**Computed maximum atomic spin moment and formation energy of crystals that contain manganese**

We ran PBE+U calculations in VASP 6.6.1 on 18 crystals that contain manganese, and the table shows the resulting maximum atomic spin moment and formation energy. Unlike the other columns, the mean atomic mass comes straight from the formula rather than from the calculations.

```
crystal	structure	mean atomic mass (u)	max. spin moment of an atom (μB)	formation energy (eV/atom)
V3MnHgO10	C2/m	37.9	3.03	-1.946
MnCdCuO4	Cmcm	42.1	3.08	-1.228
KMn6Cr2O16	P-1	29.1	3.23	-1.969
Na2Mn3Te3O16	C2	35.4	3.81	-1.514
NaSrMnF6	C2/c	31.1	3.82	-3.338
RbMnCoF6	C2/m	34.8	3.87	-2.745
V4Mn3AgO12	C2/m	33.4	4.06	-2.147
Sr2LuMn3O7	Pmmm	48.2	4.25	-2.667
Na3Mn2O4	Fddd	27.0	4.25	-1.769
Sc3Mn2FeO9	P-1	29.6	4.29	-2.856
Sr4MnFeO6	Cc	46.4	4.41	-2.594
Sr2MnMoO6	P2_1/c	42.2	4.57	-2.683
MnAlTl2O4	Imma	69.3	4.58	-1.685
MnCo2B2O6	Pnnm	26.4	4.62	-2.123
Mn2CdSiO5	P4/nmm	36.7	4.64	-2.270
Cs4SrMn3F12	R-3m	50.6	4.67	-3.183
KMnBe3F9	P-6c2	20.9	4.69	-3.411
Eu3MnAg5	R-3	116.7	6.75	-0.112
```

Knowing the formation energy of a crystal here does not tell you much about its maximum atomic spin moment, since the two are not related in any obvious way. The largest maximum atomic spin moment in the table belongs to Eu3MnAg5 (6.75 μB), and the smallest to V3MnHgO10 (3.03 μB).